**Computed distance to the site's neighbours, change in volume per atom and substitution energy for point defects in crystals that contain titanium**

Using MACE, I obtained the distance to the site's neighbours, change in volume per atom and substitution energy of 9 point defects in crystals that contain titanium at the MACE-MPA-0 level. These calculated values are listed in the table.

| crystal | crystal structure | defect | mean distance to neighbours (Å) | change in volume (%) | substitution energy (eV) |
|---|---|---|---|---|---|
| Ti3NbCN3 | R3m | Mn-doped, cell of 32 atoms | 2.1741 | 0.2 | 3.245 |
| Ti2N | I4_1/amd | B-doped, cell of 30 atoms | 2.1465 | 1.1 | 3.108 |
| HfTiPb2O6 | Amm2 | Nb-doped, cell of 40 atoms | 2.0406 | -0.7 | 2.665 |
| TiN | rock salt | Nb-doped, cell of 32 atoms | 2.1823 | 0.9 | 1.563 |
| TiSiO4 | Cmmm | Nb-doped, cell of 24 atoms | 1.9940 | 1.5 | 1.550 |
| Ti2CN | R-3m | P-doped, cell of 28 atoms | 2.3160 | 3.1 | 1.002 |
| TiAl4Mo | C2/m | W-doped, cell of 24 atoms | 2.8074 | -0.4 | 0.527 |
| TiVSi2 | Cmmm | Mn-doped, cell of 32 atoms | 2.6601 | -0.3 | 0.324 |
| TiNbRu2 | P4/mmm | Mn-doped, cell of 32 atoms | 2.6380 | -0.7 | -0.009 |

I observe a general tendency for the substitution energy to be lower in crystals whose distance to the site's neighbours is larger, with some exceptions. An exception is Mn-doped Ti3NbCN3: its distance to the site's neighbours of 2.1741 Å is larger than that of Nb-doped TiSiO4 (1.9940 Å), but its substitution energy is higher, 3.245 eV compared with 1.550 eV. The comparison of W-doped TiAl4Mo with Mn-doped TiNbRu2 runs against the tendency too: the distance to the site's neighbours is larger for W-doped TiAl4Mo (2.8074 Å) than for Mn-doped TiNbRu2 (2.6380 Å), but the substitution energy of W-doped TiAl4Mo (0.527 eV) is higher than the -0.009 eV I calculate for Mn-doped TiNbRu2. I find a clear difference in substitution energy between Mn-doped Ti3NbCN3 and Nb-doped TiN, 3.245 eV against 1.563 eV, even though their distances to the site's neighbours are close at 2.1741 Å and 2.1823 Å.

Each defect is treated as neutral, and atoms exchanged in forming it are referred to the pure elements.